# Table of band gap, electronic permittivity and volume per atom for crystals of three elements

The table lists band gap, electronic permittivity and volume per atom for 9 crystals of three elements, all calculated at the PW91 level with VASP.

```
crystal      structure  band gap (eV)  electronic relative permittivity  volume per atom (Å³)
Na3LiI4          P-43m           3.87                             2.697                 42.50
Na3LiBr4         P-43m           4.29                             2.386                 33.29
ZrPtGe    half-Heusler           1.19                            17.939                 20.01
TiNiGe    half-Heusler           0.62                            22.592                 15.19
LaScO3            P3m1           3.47                             4.954                 14.14
Sr2OsH6          Fm-3m           2.39                             4.258                 12.45
Ca2OsH6          Fm-3m           2.66                             4.589                 10.53
MgGeN2            R-3m           2.25                             6.345                  9.72
ScAl3N4          Pm-3m           2.10                             6.579                  9.38
```

At 22.592, the electronic permittivity of TiNiGe is the highest in the set, while Na3LiBr4 sits at the bottom with 2.386. The band gap mostly runs against the electronic permittivity here, with some exceptions. Not every pair fits. LaScO3 has 4.954 for the electronic permittivity and Sr2OsH6 has 4.258, but the band gap of LaScO3 (3.47 eV) is larger than that of Sr2OsH6 (2.39 eV).